## Crystals that contain mercury compared by density, Debye temperature, mean nearest-neighbour distance and longitudinal speed of sound

The table below lists 8 crystals that contain mercury with their density, Debye temperature, mean nearest-neighbour distance and longitudinal speed of sound, all of them calculated with PET-MAD-S 1.6 in UPET 0.3.1.

<table>
<tr><th>crystal</th><th>structure</th><th>density (g/cm³)</th><th>elastic Debye temperature (K)</th><th>mean nearest-neighbour distance (Å)</th><th>longitudinal speed of sound (km/s)</th></tr>
<tr><td>MgCdHg2Te4</td><td>Pmm2</td><td>6.2</td><td>136</td><td>2.82</td><td>2.924</td></tr>
<tr><td>Mg2CdHg2Te5</td><td>C222</td><td>5.7</td><td>140</td><td>2.81</td><td>3.005</td></tr>
<tr><td>Cu3AgHg2Sn2Te8</td><td>C2</td><td>6.5</td><td>168</td><td>2.65</td><td>3.222</td></tr>
<tr><td>Na2HgSnTe2S2</td><td>Fmm2</td><td>4.4</td><td>130</td><td>2.61</td><td>2.899</td></tr>
<tr><td>Hg4TeS3</td><td>P3m1</td><td>7.5</td><td>148</td><td>2.60</td><td>2.978</td></tr>
<tr><td>MgIn4HgS8</td><td>F-43m</td><td>4.9</td><td>265</td><td>2.54</td><td>4.627</td></tr>
<tr><td>ZnHgSe2</td><td>P3m1</td><td>6.7</td><td>189</td><td>2.53</td><td>3.387</td></tr>
<tr><td>HgAl2Se4</td><td>I-4</td><td>5.2</td><td>228</td><td>2.44</td><td>3.585</td></tr>
</table>

Of all the crystals here, the longitudinal speed of sound is highest for MgIn4HgS8 (4.627 km/s) and lowest for Na2HgSnTe2S2 (2.899 km/s). The longitudinal speed of sound and the Debye temperature go the same way on the whole, in that the higher the one, the higher the other, as a rule rather than without fail. An exception is Mg2CdHg2Te5: its longitudinal speed of sound is higher than that of Hg4TeS3 (3.005 km/s against 2.978 km/s), yet its Debye temperature is lower (140 K against 148 K). If you split the table, the 5 crystals that contain tellurium come to a mean longitudinal speed of sound of 3.006 km/s, and the rest to 3.866 km/s.